The table lists defect formation energy, maximum shift of a host atom and density of states near the Fermi level for 6 point defects in crystals that contain thallium, all calculated at the PBE level with the unnamed code.

<table>
<tr><th>crystal</th><th>crystal structure</th><th>defect</th><th>defect formation energy (eV)</th><th>max. shift of a host atom (Å)</th><th>DOS within 0.4 eV of the Fermi level (states/eV per atom)</th></tr>
<tr><td>Tl</td><td>hcp</td><td>O interstitial, −1% biaxial strain in the (0001) plane, cell of 37 atoms</td><td>−0.9</td><td>0.1</td><td>0.473</td></tr>
<tr><td>Y2InTl5</td><td>I4/mmm</td><td>In vacancy, cell of 31 atoms</td><td>0.7</td><td>0.1</td><td>0.544</td></tr>
<tr><td>Tl2Pt</td><td>I4/mcm</td><td>Tl-on-Pt antisite, cell of 24 atoms</td><td>1.1</td><td>0.1</td><td>0.474</td></tr>
<tr><td>CaTl</td><td>CsCl type</td><td>H interstitial, cell of 33 atoms</td><td>0.3</td><td>0.3</td><td>0.493</td></tr>
<tr><td>Tl2WCl6</td><td>Fm-3m</td><td>W-on-Tl antisite, cell of 36 atoms</td><td>9.4</td><td>0.4</td><td>0.827</td></tr>
<tr><td>Ti5TlSe8</td><td>C2/m</td><td>Tl interstitial, cell of 29 atoms</td><td>1.9</td><td>1.4</td><td>0.669</td></tr>
</table>

Crystals with a larger maximum shift of a host atom mostly have a higher density of states near the Fermi level as well, though not in every case. The H interstitial in CaTl and the In vacancy in Y2InTl5 go against this: the H interstitial in CaTl has the larger maximum shift of a host atom (0.3 Å against 0.1 Å), yet its density of states near the Fermi level is lower, 0.493 states/eV per atom against 0.544 states/eV per atom. The defects are neutral. Their energies are for atoms exchanged with the pure elements.